This table holds the density, Young's modulus and elastic constant C44 that I calculated for 15 crystals of the CsCl type. The calculations were done with AM05 in SIESTA.

| crystal | density (g/cm³) | Young's modulus (GPa) | C44 (GPa) |
|---|---|---|---|
| HfAu | 16.55 | 45 | 46.07 |
| LuAu | 14.69 | 124 | 55.70 |
| LiAu | 11.77 | 59 | 51.69 |
| YAu | 10.76 | 108 | 44.80 |
| SrHg | 8.25 | 55 | 29.74 |
| AlRh | 8.19 | 264 | 123.84 |
| SrTl | 7.28 | 45 | 26.26 |
| ScAg | 6.55 | 95 | 53.76 |
| AlCo | 6.32 | 301 | 155.03 |
| LiAg | 6.28 | 54 | 39.75 |
| SrCd | 5.28 | 45 | 26.28 |
| NaCd | 4.51 | 18 | 21.37 |
| CsI | 4.48 | 18 | 6.06 |
| CsBr | 4.42 | 22 | 6.78 |
| CsCl | 3.97 | 24 | 7.00 |

The elastic constant C44 and the Young's modulus tend to rise together: a higher elastic constant C44 usually comes with a higher Young's modulus. This does not hold for HfAu and SrHg. Although HfAu has the higher elastic constant C44 (46.07 GPa against 29.74 GPa), its Young's modulus of 45 GPa is lower than that of SrHg, 55 GPa. Comparing LiAu with YAu gives another exception. LiAu has the higher elastic constant C44, 51.69 GPa compared with 44.80 GPa. Its Young's modulus, however, is lower, with 59 GPa for LiAu and 108 GPa for YAu. Down the group, the elastic constant C44 drops from one member to the next: CsCl 7.00 GPa, CsBr 6.78 GPa, CsI 6.06 GPa.